# Current results on electron affinity, surface energy and minimum direct gap for films that contain arsenic

The table below lists the electron affinity, surface energy and minimum direct gap I have calculated so far for 14 films that contain arsenic, using LDA in the unnamed code.

| crystal | crystal structure | film | electron affinity (eV) | surface energy (J/m²) | minimum direct gap (eV) |
|---|---|---|---|---|---|
| AlGaBiAs(11-20) | R3m | 10.5 Å | 4.38 | 0.5 | 0.3 |
| Ga2AsP(11-20) | R3m | 5.8 Å | 5.21 | 0.9 | 0.4 |
| Ga3AsP2(11-20) | P3m1 | 5.8 Å | 5.24 | 1.0 | 0.5 |
| In4As3N(11-20) | R3m | 8.1 Å | 4.64 | 0.4 | 0.6 |
| Ga5AsP2N2(11-20) | R3m | 7.2 Å | 4.44 | 0.5 | 1.0 |
| Ga2In3As2P3(010) | Imm2 | 8.1 Å | 4.28 | 0.8 | 1.0 |
| Zn2AsBr(11-20) | R3m | 8.1 Å | 4.32 | 0.3 | 1.1 |
| Hg2AsI(11-20) | R3m | 8.9 Å | 4.20 | 0.2 | 1.2 |
| Ga2BiAs(11-20) | R3m | 4.2 Å | 3.93 | 0.5 | 1.3 |
| NaYAsBr(11-20) | R3m | 4.1 Å | 3.09 | 0.7 | 1.4 |
| GaInSbAs(11-20) | R3m | 4.3 Å | 3.93 | 0.4 | 1.4 |
| AlAs(10-10) | wurtzite | 10.4 Å | 4.05 | 0.8 | 1.6 |
| In3AsP2(11-20) | P3m1 | 4.2 Å | 3.87 | 0.6 | 1.7 |
| Al2Ga2As3P(11-20) | R3m | 3.9 Å | 3.98 | 0.7 | 1.9 |

Broadly, a crystal with a larger minimum direct gap has a smaller electron affinity in these results. The trend fails for Al2Ga2As3P(11-20) and NaYAsBr(11-20). Al2Ga2As3P(11-20) leads in minimum direct gap, 1.9 eV to 1.4 eV, and yet its electron affinity of 3.98 eV is larger than the 3.09 eV of NaYAsBr(11-20). I also found AlAs(10-10) and Ga2BiAs(11-20) to go against the trend. The minimum direct gap of AlAs(10-10) is larger, at 1.6 eV compared with 1.3 eV for Ga2BiAs(11-20), but its electron affinity is larger, at 4.05 eV against 3.93 eV. The electron affinity ranges from 3.09 eV for NaYAsBr(11-20) to 5.24 eV for Ga3AsP2(11-20).